For 8 crystals that contain oxygen, the volume per atom, maximum zone-centre phonon frequency without LO shift and minimum optical phonon frequency were calculated with rev-vdW-DF2 using VASP 6.6.1, and the results are collected below. Unlike the other columns, the mean atomic mass is not computed but simply read off from the formula.

| crystal | structure | volume per atom (Å³) | mean atomic mass (u) | max. phonon at Γ, no LO shift (cm⁻¹) | min. optical phonon at Γ (cm⁻¹) |
|---|---|---|---|---|---|
| ScHO2 | Cmc2_1 | 10.58 | 19 | 3085.2 | 171 |
| MgSn3O4 | P4mm | 17.92 | 56 | 624.9 | 35 |
| Lu2Ge2O5 | P-3m1 | 14.07 | 64 | 486.8 | −180 |
| CdPbO2 | P4mm | 17.84 | 88 | 464.4 | 106 |
| PtSO | P3m1 | 14.22 | 81 | 433.3 | 353 |
| SrO | P4/nmm | 16.66 | 52 | 375.4 | 130 |
| BaO | P4/nmm | 20.71 | 77 | 310.4 | 112 |
| Pb2SO | P-4m2 | 22.73 | 116 | 235.7 | −128 |

Looking at the volume per atom, ScHO2 is at the low end of the table with 10.58 Å³ and Pb2SO at the high end with 22.73 Å³. In general, where the maximum zone-centre phonon frequency without LO shift is higher, the volume per atom is smaller, with some exceptions. MgSn3O4 does not fit this tendency. Its maximum zone-centre phonon frequency without LO shift is higher than that of PtSO (624.9 cm⁻¹ against 433.3 cm⁻¹), yet its volume per atom is larger (17.92 Å³ against 14.22 Å³). Imaginary phonon frequencies are shown in the table as negative numbers. Such a frequency means this form of the structure is not stable.